Computed degree of spin polarisation near the Fermi level and density of states near the Fermi level across crystals of space group P3m1

This table holds calculated degree of spin polarisation near the Fermi level and density of states near the Fermi level for 12 crystals of space group P3m1. The method was SCAN, and the program was VASP. Relaxation of the structures preceded these runs and used PBEsol.

```
crystal	degree of spin polarisation (%)	DOS within 0.2 eV of the Fermi level (states/eV per atom)
MgCoAsCl	19	0.265
ZrHfCrN3	12	0.271
HfTiCrN3	12	0.310
CrWN2	49	0.313
MnSnPN	3	0.341
CrFeAsP	55	0.437
FeNiPt	60	0.768
CoCuRu	3	0.786
CoNiCu	65	0.828
Fe3CoAu2	69	0.893
FeCoNi	73	0.998
InCoAgPd3	71	1.190
```

In most cases, where the degree of spin polarisation near the Fermi level is higher, the density of states near the Fermi level is higher. Not all pairs follow the trend. CrWN2 has a higher degree of spin polarisation near the Fermi level than CoCuRu (49 % vs. 3 %). Its density of states near the Fermi level is lower, though: 0.313 states/eV per atom vs. 0.786 states/eV per atom. MgCoAsCl and MnSnPN are another exception. MgCoAsCl has the higher degree of spin polarisation near the Fermi level, 19 % against 3 %. Yet its density of states near the Fermi level is lower, 0.265 states/eV per atom against 0.341 states/eV per atom. Split the table by whether the crystals contain iron. The 4 that do have a mean degree of spin polarisation near the Fermi level of 64 %. The others have 29 %.